**Point defects in crystals that contain titanium compared by gap between filled and empty levels and maximum atomic spin moment**

The table lists the gap between filled and empty levels and maximum atomic spin moment of 10 point defects in crystals that contain titanium, all calculated with r2SCAN+rVV10 in the unnamed code. Structures used here come from earlier relaxations with r2SCAN.

```
crystal     crystal structure                             defect  gap between filled and empty levels (eV)  max. spin moment of an atom (μB)
Ti2Pt2SiGe              P-4m2         Cu-doped, cell of 24 atoms                                      0.00                               0.1
MgTi2O5                  Cmcm         In-doped, cell of 48 atoms                                      0.00                               0.1
Sr3Ti2O7               I4/mmm         In-doped, cell of 48 atoms                                      0.00                               0.1
ZrTiPb2O6                P4mm         Al-doped, cell of 30 atoms                                      0.00                               0.3
ZrTiO4                   C2/m         Nb-doped, cell of 36 atoms                                      0.03                               0.2
ZrTi3O8                    Pm  Ti interstitial, cell of 25 atoms                                      0.26                               0.7
HfTiO4                 Pmc2_1  Hf interstitial, cell of 25 atoms                                      0.34                               0.4
CaTiGeO5                 C2/c          P-doped, cell of 32 atoms                                      1.20                               0.4
BaTiO3                    R3m          N-doped, cell of 35 atoms                                      1.22                               0.6
ThTi2O6                  C2/c         Mn-doped, cell of 36 atoms                                      2.90                               2.5
```

Crystals with a larger gap between filled and empty levels mostly have a larger maximum atomic spin moment as well. An exception appears between P-doped CaTiGeO5 (gap between filled and empty levels 1.20 eV, maximum atomic spin moment 0.4 μB) and the Ti interstitial in ZrTi3O8 (gap between filled and empty levels 0.26 eV, maximum atomic spin moment 0.7 μB). The gap between filled and empty levels is larger for P-doped CaTiGeO5, but its maximum atomic spin moment is smaller.